The density and volume per atom of the 10 crystals that contain lutetium in the following table are calculated values, obtained with SevenNet-0 as implemented in SevenNet 0.13.0.

\begin{tabular}{lrrr}
\hline
crystal & structure & density (g/cm³) & volume per atom (Å³) \\
\hline
LuAuGe & P6\_3mc & 12.073 & 20.383 \\
LuFe2 & cubic Laves & 10.372 & 15.297 \\
LuBiO3 & P3m1 & 10.087 & 14.221 \\
LuNi4As2 & P4\_2/mnm & 9.567 & 13.875 \\
LuInO3 & C2/m & 8.031 & 13.968 \\
Lu3ScAl2Ga2O12 & R3 & 7.271 & 10.908 \\
LaLuAl2O6 & P-3m1 & 6.152 & 12.520 \\
LuY3O6 & R3 & 6.109 & 14.614 \\
LuAl3 & Cu3Au type & 5.709 & 18.608 \\
CsLuC2O6 & C2/c & 4.431 & 16.035 \\
\hline
\end{tabular}

Among the entries, LuAuGe has the largest volume per atom at 20.383 Å³, while Lu3ScAl2Ga2O12 has the smallest, at 10.908 Å³. No consistent pattern links the density to the volume per atom among the crystals listed.

Mass and volume combine into density in a simple way: the mean atomic mass divided by the volume per atom, which for u and Å³ becomes g/cm³ after multiplication by 1.6605. For the 6 crystals that contain oxygen, the mean volume per atom comes to 13.711 Å³, and for the others to 17.041 Å³.

The calculations do not establish that each of these crystals can be made, and some of them have so far existed only on paper.